Calculations with PBE in VASP gave the density, minimum optical phonon frequency and lattice parameter a listed here. The table holds 9 crystals of space group F-43m that contain thallium.

```
crystal   density (g/cm³)  min. optical phonon at Γ (cm⁻¹)   a (Å)
TlO4F                4.73                          -613.89  7.3918
TlIO4                4.43                          -106.42  8.4006
K2InTl               4.77                            61.14  8.2091
Mg2ZnTl              5.89                            70.75  7.1072
Na2InTl              5.59                            72.24  7.5710
Mg2TlCd              6.18                            72.33  7.3232
Mg2InTl              5.93                            72.66  7.4403
MgTiTlAg             8.12                            84.77  6.7993
Mg2AlTl              5.04                           100.41  7.1713
```

The density ranges from 4.43 g/cm³ for TlIO4 to 8.12 g/cm³ for MgTiTlAg. There is a tendency here. A higher density mostly means a higher minimum optical phonon frequency. Mg2TlCd and Mg2AlTl are one exception. The density of Mg2TlCd is higher (6.18 g/cm³ against 5.04 g/cm³). But its minimum optical phonon frequency is lower (72.33 cm⁻¹ against 100.41 cm⁻¹). The density of TlO4F is 4.73 g/cm³. For K2InTl, it is 4.77 g/cm³, nearly the same. But the minimum optical phonon frequency values are -613.89 cm⁻¹ and 61.14 cm⁻¹.

A negative frequency in this table is not a real negative value. It stands for an imaginary frequency. So the structure, in this form, is not stable.